I calculated the density, mean nearest-neighbour distance and formation energy of 8 crystals of two elements with SevenNet-l3i5, using SevenNet, and the values are collected in the table below. I added the mean atomic mass for comparison, but it comes straight from the formula rather than from the calculations.

```
crystal    structure  mean atomic mass (u)  density (g/cm³)  mean nearest-neighbour distance (Å)  formation energy (eV/atom)
CuSe     zinc blende                 71.26             5.73                                 2.38                      -0.142
SiGe2         Pmn2_1                 57.78             4.27                                 2.43                       0.012
Fe2As         P4/nmm                 62.20             8.06                                 2.45                      -0.142
Sr3Ca     Cu3Au type                 75.73             2.45                                 4.17                       0.010
Ti3Ag     Cu3Au type                 62.87             6.06                                 2.90                       0.053
PtF4            Fdd2                 54.21             6.57                                 1.95                      -1.265
PdBi       NiAs type                157.70            11.27                                 2.87                      -0.310
MgF2          rutile                 20.77             3.05                                 2.01                      -3.574
```

I get the highest formation energy for Ti3Ag (0.053 eV/atom) and the lowest formation energy for MgF2 (-3.574 eV/atom). There is a loose tendency for crystals with a larger mean nearest-neighbour distance to have a higher formation energy too. Compare PdBi with SiGe2. The mean nearest-neighbour distance of PdBi is 2.87 Å, that of SiGe2 2.43 Å, but the formation energy of PdBi, -0.310 eV/atom, is lower than that of SiGe2, 0.012 eV/atom.